# Point defects in crystals that contain carbon: outward shift of the neighbours, maximum shift of a host atom, density of states near the Fermi level and defect formation energy

Each row gives outward shift of the neighbours, maximum shift of a host atom, density of states near the Fermi level and defect formation energy for one of 10 point defects in crystals that contain carbon. The numbers were calculated with r2SCAN, using VASP 6.6.1.

```
crystal  crystal structure                                               defect  mean outward shift of neighbours (Å)  max. shift of a host atom (Å)  DOS within 0.4 eV of the Fermi level (states/eV per atom)  defect formation energy (eV)
ZrTa4C5               R-3m                         Zr vacancy, cell of 39 atoms                                  0.06                           0.09                                                       0.26                           5.9
ZrTa2C3               P2/m           Ta vacancy (site 1 of 3), cell of 23 atoms                                  0.11                           0.16                                                       0.21                           5.2
NbSi2C3               P3m1     C-on-Si antisite (site 1 of 2), cell of 24 atoms                                 −0.21                           0.42                                                       0.25                           4.0
HfTiCN                 R3m                          C vacancy, cell of 27 atoms                                  0.10                           0.14                                                       0.30                           1.8
ZrNbCN                 R3m                          C vacancy, cell of 27 atoms                                  0.11                           0.13                                                       0.36                           1.8
Ge2PbC3               P3m1    Pb-on-Ge antisite (site 2 of 2), cell of 24 atoms                                  0.16                           0.17                                                       0.12                           1.7
ZrHfC2              P4/mmm  C vacancy (next to 4 Hf and 2 Zr), cell of 31 atoms                                  0.09                           0.09                                                       0.18                           1.6
NbAlWC               P-6m2                          W vacancy, cell of 31 atoms                                 −0.04                           0.09                                                       0.35                           1.1
TaW2CN2               P3m1            W vacancy (next to 6 N), cell of 23 atoms                                  0.06                           0.13                                                       0.26                           0.1
Si7C                 P-4m2                   Si-on-C antisite, cell of 32 atoms                                  0.28                           0.28                                                       0.04                          −1.7
```

The defect formation energy ranges from −1.7 eV for the Si-on-C antisite in Si7C to 5.9 eV for the Zr vacancy in ZrTa4C5. In these crystals, density of states near the Fermi level and defect formation energy do not appear to be related in any clear way. Among the entries, 4 contain zirconium. Their defect formation energy averages 3.6 eV, while the other crystals average 1.2 eV. The defects are neutral. Their energies are for atoms exchanged with the pure elements.